The workflow computed mean nearest-neighbour distance, Fermi velocity and density for 6 crystals of space group C2/m. It used PBE as the method and VASP as the program. The results are collected in the following table. Mean atomic masses are taken from the chemical formulas. They are not outputs of the calculations.

<table>
<tr><th>crystal</th><th>mean atomic mass (u)</th><th>mean nearest-neighbour distance (Å)</th><th>mean Fermi velocity (×10⁵ m/s)</th><th>density (g/cm³)</th></tr>
<tr><td>Al3Ga</td><td>37.67</td><td>2.8490</td><td>12.4</td><td>3.70</td></tr>
<tr><td>MnCo3</td><td>57.93</td><td>2.4652</td><td>1.9</td><td>8.79</td></tr>
<tr><td>Al3Ir</td><td>68.29</td><td>2.6225</td><td>5.8</td><td>7.65</td></tr>
<tr><td>InCuSe2</td><td>84.08</td><td>2.6423</td><td>4.4</td><td>6.66</td></tr>
<tr><td>Te</td><td>127.60</td><td>3.0968</td><td>6.4</td><td>6.43</td></tr>
<tr><td>PdPt</td><td>150.75</td><td>2.7726</td><td>2.8</td><td>16.25</td></tr>
</table>

As a rule, the mean nearest-neighbour distance is larger in crystals whose Fermi velocity is higher. Compare Al3Ir with PdPt. The Fermi velocity is 5.8 ×10⁵ m/s for Al3Ir and 2.8 ×10⁵ m/s for PdPt, so it is higher for Al3Ir. The mean nearest-neighbour distance is 2.6225 Å for Al3Ir and 2.7726 Å for PdPt, which is smaller for Al3Ir. For Te, the mean nearest-neighbour distance is 3.0968 Å. No other crystal in the table reaches this value. At the other end, MnCo3 has the smallest mean nearest-neighbour distance, 2.4652 Å.

PBE usually gives volumes slightly larger than measured ones. The densities are therefore slightly too low.